The table lists maximum shift of a host atom, defect formation energy and outward shift of the neighbours for 6 point defects in crystals that contain gallium, calculated with MACE-MPA-0 in MACE 0.3.16.

| crystal | crystal structure | defect | max. shift of a host atom (Å) | defect formation energy (eV) | mean outward shift of neighbours (Å) |
|---|---|---|---|---|---|
| AlGaO3 | Cm | Al-on-Ga antisite (4-fold site), cell of 30 atoms | 0.1 | -2.87 | -0.1 |
| GaAlSb2 | R3m | Ga-on-Sb antisite (next to 3 Al and 1 Ga), cell of 28 atoms | 0.2 | 1.13 | -0.1 |
| AlGaIn2As4 | R3m | Ga-on-As antisite (next to 1 Al and 3 In), cell of 32 atoms | 0.1 | 1.40 | 0.0 |
| Ga3In3As5P | Pmm2 | As vacancy (site 2 of 3), cell of 23 atoms | 0.6 | 2.24 | -0.4 |
| Ga4SbAs3 | R3m | As vacancy (site 2 of 3), cell of 31 atoms | 0.8 | 2.58 | -0.4 |
| Al3Ga3SbAs5 | Cm | As vacancy (site 2 of 5), cell of 23 atoms | 0.8 | 3.05 | -0.3 |

Crystals with a larger maximum shift of a host atom mostly have a smaller outward shift of the neighbours. The trend breaks for the As vacancy in Al3Ga3SbAs5 and the As vacancy in Ga3In3As5P. Although the maximum shift of a host atom of the As vacancy in Al3Ga3SbAs5 is larger, at 0.8 Å against 0.6 Å, its outward shift of the neighbours of -0.3 Å is larger than the -0.4 Å of the As vacancy in Ga3In3As5P.

All defects are taken as neutral, and the energies refer to atoms exchanged with the pure elements.